The following 11 crystals that contain gallium were calculated with WC in GPAW. The table gives their band gap, volume per atom and formation energy. Some of these crystals exist only on paper. Calculations of this kind do not tell whether all of them can be made.

\begin{tabular}{lrrr}
\hline
crystal & band gap (eV) & volume per atom (Å³) & formation energy (eV/atom) \\
\hline
GaIn2As3 (Imm2) & 0.0 & 26.3 & -0.2281 \\
GaPt2Re (Heusler) & 0.0 & 15.1 & 0.1783 \\
GaB3Sb4 (P-43m) & 0.0 & 20.2 & 0.3710 \\
GaInCdSe4 (P222) & 0.8 & 26.8 & -0.5538 \\
ScAlGa2O6 (R3) & 3.6 & 10.0 & -2.6024 \\
GaB3Sb2P2 (Cmm2) & 0.0 & 16.7 & 0.1836 \\
Ga2TeSe2 (I4\_1md) & 1.6 & 28.4 & -0.4747 \\
Ga3AsP2 (P3m1) & 1.1 & 21.4 & -0.3528 \\
Ga2SbP (P4/mmm) & 0.0 & 20.2 & 0.0799 \\
GaSiCN (P3m1) & 2.8 & 11.0 & -0.4206 \\
Ga4SbP3 (P-43m) & 0.4 & 22.4 & -0.2689 \\
\hline
\end{tabular}

In general, a larger band gap goes with a lower formation energy in this table. Compare GaSiCN and GaInCdSe4: the band gap is 2.8 eV for GaSiCN and 0.8 eV for GaInCdSe4, so GaSiCN has the larger band gap. Its formation energy is nevertheless higher, at -0.4206 eV/atom against -0.5538 eV/atom.